Table of minimum direct gaps for crystals that contain nitrogen

The following table contains calculated values: the minimum direct gaps of 19 crystals that contain nitrogen, obtained with PBE in VASP. The crystal structures had been relaxed with LDA before these calculations. The mean atomic mass is included for reference. It is derived from the formula, not from the calculations.

\begin{tabular}{lrrr}
\hline
crystal & structure & mean atomic mass (u) & minimum direct gap (eV) \\
\hline
Ge3N4 & P31c & 39 & 2.423 \\
Si2GeN4 & Pm & 26 & 3.933 \\
YScAlN3 & P3m1 & 34 & 1.424 \\
Al4GaInN6 & P3m1 & 31 & 1.565 \\
Ge2SiN4 & P2\_1/m & 33 & 3.079 \\
Li2S3N2O3 & C2 & 19 & 1.008 \\
Sc3AlInN5 & R3m & 35 & 1.629 \\
ScAlInN3 & C2/m & 38 & 2.659 \\
HfSi2GeSn2N8 & Pm & 47 & 1.699 \\
GaInN2 & Pmn2\_1 & 53 & 0.592 \\
NaCNO & R3m & 16 & 4.813 \\
SiGeN2O & Cm & 29 & 3.810 \\
Sc2AlN3 & Cmcm & 26 & 0.543 \\
AlN & zinc blende & 20 & 4.354 \\
YScInN3 & C2/m & 48 & 1.061 \\
Si3Ge3N8 & Imm2 & 30 & 2.338 \\
ScInN2 & Pmmn & 47 & 2.038 \\
B6AsP2N3 & P31m & 20 & 0.308 \\
TaNO & P2\_1/c & 70 & 2.172 \\
\hline
\end{tabular}

Knowing the mean atomic mass of a crystal in this table does not allow a reliable estimate of its minimum direct gap. The minimum direct gap ranges from 0.308 eV for B6AsP2N3 to 4.813 eV for NaCNO.